Defect formation energy and maximum gap near the Fermi level of point defects in crystals that contain lead

This table lists the defect formation energy and maximum gap near the Fermi level of 13 point defects in crystals that contain lead, calculated with PBE in VASP.

| crystal | crystal structure | defect | defect formation energy (eV) | max. gap near the Fermi level (eV) |
|---|---|---|---|---|
| BaAl4PbTe8 | P422 | Al vacancy (site 2 of 2), cell of 27 atoms | 2.9 | 0.636 |
| Zn3Cd2PbSe6 | Cm | Cd vacancy (site 1 of 2), cell of 35 atoms | 2.7 | 1.063 |
| PbIF | – | I vacancy, sheet, cell of 23 atoms | 2.6 | 2.337 |
| SnPbSeS | R3m | Se-on-Sn antisite, cell of 28 atoms | 1.8 | 0.231 |
| CdPbTeSe | R3m | Pb vacancy, −0.5% biaxial strain in the (0001) plane, cell of 27 atoms | 1.6 | 0.624 |
| MgPb2Se2S | P-3m1 | Pb-on-Mg antisite, cell of 24 atoms | 1.5 | 0.337 |
| Pb7SeS6 | C2/m | S interstitial, cell of 29 atoms | 1.4 | 0.386 |
| HfTiPb2O6 | P4mm | O interstitial, cell of 31 atoms | 1.4 | 2.718 |
| PbS | rock salt | Cu interstitial, cell of 33 atoms | 1.3 | 0.360 |
| PbSb2O6 | P-31m | H interstitial, cell of 28 atoms | 0.9 | 1.755 |
| PbSbBrO2 | I4mm | Pb-on-Sb antisite, cell of 25 atoms | 0.3 | 2.123 |
| ZrTiPb2O6 | P4mm | Li interstitial, cell of 31 atoms | 0.0 | 2.321 |
| PbTe | rock salt | O interstitial, cell of 33 atoms | -0.6 | 0.686 |

Within the table, the maximum gap near the Fermi level is largest for the O interstitial in HfTiPb2O6, at 2.718 eV, and smallest for the Se-on-Sn antisite in SnPbSeS, at 0.231 eV. These data do not suggest a clear dependence of the defect formation energy on the maximum gap near the Fermi level. Although their maximum gap near the Fermi level is almost equal, 2.337 eV for the I vacancy in PbIF and 2.321 eV for the Li interstitial in ZrTiPb2O6, the defect formation energy differs markedly: 2.6 eV against 0.0 eV.

Each defect is neutral. The reference for its energy is the exchange of atoms with the pure elements.